Calculations with PET-OMat-S in UPET were carried out for 12 point defects in crystals that contain silicon, and the resulting distance to the site's neighbours and change in volume per atom are tabulated below.

\begin{tabular}{lrrrr}
\hline
crystal & crystal structure & defect & mean distance to neighbours (Å) & change in volume (\%) \\
\hline
Ni2SiO4 & spinel & B-doped, cell of 28 atoms & 1.5380 & -3.07 \\
HfCoNiSi2 & I-4m2 & Cu-doped, cell of 25 atoms & 2.3450 & 0.21 \\
Cu2HgSiTe4 & I-42m & Bi-doped, cell of 32 atoms & 2.7134 & 0.54 \\
Co2NiSi6 & P-3m1 & 12.5\% Mn & 2.3315 & 0.66 \\
WSi2 & I4/mmm & 10\% Ga, −0.5\% biaxial strain in the (001) plane & 2.6498 & 1.02 \\
CoNiSi4 & R-3m & 6.25\% Ge & 2.3753 & 1.19 \\
Ti3TaSi3Ge & Pmm2 & In-doped, cell of 32 atoms & 2.8853 & 1.20 \\
TiSiGe & P2 & 8.33\% Sc & 2.9433 & 1.21 \\
NbMnSi & P-62m & 16.7\% Ga & 2.5267 & 1.38 \\
Si7Ge3 & Imm2 & 14.3\% Ga & 2.4563 & 2.35 \\
Si5GeN8 & I-4 & S-doped, cell of 28 atoms & 2.1337 & 4.12 \\
SiN2 & Pa-3 & As-doped, cell of 24 atoms & 1.7857 & 8.97 \\
\hline
\end{tabular}

No clear relation between the distance to the site's neighbours and the change in volume per atom is seen in this table. The change in volume per atom ranges from -3.07 % for B-doped Ni2SiO4 to 8.97 % for As-doped SiN2.